## Minimum direct gaps in crystals of three elements

The table lists the minimum direct gaps of 13 crystals of three elements, calculated with MS2 in VASP 6.6.1. The structures used here had been relaxed previously with a separate method, PBE. The column of mean atomic mass depends only on the formula of each crystal, not on the calculations.

```
crystal         structure  mean atomic mass (u)  minimum direct gap (eV)
GeSnO4            P-42_1m                    43                      1.0
BaSnO3   cubic perovskite                    61                      1.3
CaLiAs              P-62m                    41                      1.6
LiAsO2               R-3m                    28                      1.6
NaGeN              P6_3mc                    37                      2.0
TiGeO3               Amm2                    34                      2.6
PbTiO3               Amm2                    61                      2.7
HfGeO3               Amm2                    60                      3.2
YAlO3              I4/mcm                    33                      4.0
Sr2HfO4            I4/mmm                    60                      4.1
NaTaO3               Cmcm                    50                      4.1
LuAlO3             I4/mcm                    50                      4.3
YTaO4                P2/c                    56                      4.6
```

The minimum direct gap is largest for YTaO4, at 4.6 eV, and smallest for GeSnO4, at 1.0 eV. In this table the minimum direct gap and the mean atomic mass show no clear relation.